Calculated bulk modulus, Young's modulus and mean nearest-neighbour distance for 13 crystals that contain gold (SevenNet-0, SevenNet 0.13.0).

```
crystal,structure,bulk modulus (GPa),Young's modulus (GPa),mean nearest-neighbour distance (Å)
Ta3Au,Pm-3n,202.02,115,2.7017
Ni5Au3,I4/mmm,187.82,92,2.6405
AlCoAu,P3m1,161.06,114,2.5631
ScGaAu2O4,P-3m1,144.53,102,2.0733
TiAu8,I4/mmm,140.95,31,2.8815
CoCuAuSn,Pmmm,119.90,49,2.7022
Cu2AgAu,Pmm2,116.88,71,2.7064
In6CoCu2Au3,P2/m,78.92,41,2.7170
Li2Au3Sn,C2/m,57.00,31,2.7858
In2Au3SnBi3,P3m1,53.22,21,2.9399
In7Au4Sb,R3m,46.88,17,2.8865
K4AgAuBiSb,Cm,13.76,16,3.1748
CsAuC2N2,R-3,11.75,12,1.6610
```

In crystals whose Young's modulus is higher, the bulk modulus is mostly higher. The trend fails for Cu2AgAu and TiAu8. Although the Young's modulus of Cu2AgAu is higher (71 GPa, against 31 GPa), its bulk modulus is lower, at 116.88 GPa against 140.95 GPa. The highest Young's modulus in the table is that of Ta3Au (115 GPa), the lowest that of CsAuC2N2 (12 GPa). For the 3 entries that contain indium, the mean Young's modulus comes to 26 GPa, against 63 GPa for the others.